## Oxygen interstitials: defect formation energy and maximum shift of a host atom

The table lists defect formation energy and maximum shift of a host atom for 12 oxygen interstitials. All values were calculated with PBEsol in VASP.

```
crystal    crystal structure                                                                      defect  defect formation energy (eV)  max. shift of a host atom (Å)
TiNbPb2O6             P4/mmm                                            O interstitial, cell of 31 atoms                          -1.8                          1.056
Na2AuSn                F-43m                                            O interstitial, cell of 33 atoms                          -1.7                          0.584
Al2Pt           antifluorite                                            O interstitial, cell of 25 atoms                          -1.5                          0.217
WSi4C5                   R3m                                            O interstitial, cell of 41 atoms                          -0.8                          0.584
MoP                  WC type  O interstitial, +1.2% biaxial strain in the (0001) plane, cell of 37 atoms                           0.0                          0.129
TaNbCN                   R3m                                            O interstitial, cell of 29 atoms                           0.7                          0.326
Sc3AlN4                Pm-3m                                            O interstitial, cell of 33 atoms                           1.0                          0.528
AgO                   I4_1/a                                            O interstitial, cell of 33 atoms                           1.3                          0.886
SiO2                      C2                                            O interstitial, cell of 25 atoms                           1.5                          1.079
In2SiGeO7                 Cm                                            O interstitial, cell of 34 atoms                           1.6                          0.638
MgGaInO4                 R3m                                            O interstitial, cell of 29 atoms                           1.6                          0.817
TiTaNbC3                  Pm                                            O interstitial, cell of 25 atoms                           2.1                          0.265
```

The defect formation energy of the O interstitial in TiTaNbC3 is 2.1 eV, the highest here. The defect formation energy of the O interstitial in TiNbPb2O6 is -1.8 eV, the lowest here. No clear trend connects maximum shift of a host atom with defect formation energy for these crystals. The energies listed assume neutral defects and the pure elements as the source and sink of atoms.